The table below lists the densities of states near the Fermi level of 19 crystals that contain tungsten, calculated at the PBEsol level with ABINIT 10.8.3. The column of mean atomic masses is derived from the formulas and is not a result of the calculations.

| crystal | structure | DOS within 0.2 eV of the Fermi level (states/eV per atom) | mean atomic mass (u) |
|---|---|---|---|
| TaW7 | Im-3m | 0.419 | 183 |
| Ta2W | Fmmm | 0.921 | 182 |
| W3Mo | Fm-3m | 0.512 | 162 |
| NbW3 | Cmmm | 0.393 | 161 |
| W3Mo2 | Fmmm | 0.511 | 149 |
| NiW2 | fluorite | 1.249 | 142 |
| RuWMo2 | Heusler | 1.249 | 119 |
| Nb3W | Fm-3m | 1.063 | 116 |
| WN | NiAs type | 0.391 | 99 |
| WN | wurtzite | 0.672 | 99 |
| HfWN2 | P3m1 | 0.254 | 98 |
| WB | I4_1/amd | 0.306 | 97 |
| Ta2WC3 | P-3m1 | 0.368 | 97 |
| Hf4WC5 | R-3m | 0.204 | 96 |
| GaWP | C2 | 0.266 | 95 |
| WP2 | C2/m | 0.272 | 82 |
| Ti2W2Si3Ge | Pmm2 | 0.407 | 78 |
| TiWSi4 | F222 | 0.332 | 57 |
| Mg2WB6 | P6/mmm | 0.248 | 33 |

The mean atomic mass and the density of states near the Fermi level tend to increase together, so that crystals whose mean atomic mass is higher mostly show a higher density of states near the Fermi level. This trend does not hold for every pair, however. Of TaW7 and RuWMo2, TaW7 has the higher mean atomic mass (183 u against 119 u), yet its density of states near the Fermi level (0.419 states/eV per atom) is lower than that of RuWMo2 (1.249 states/eV per atom).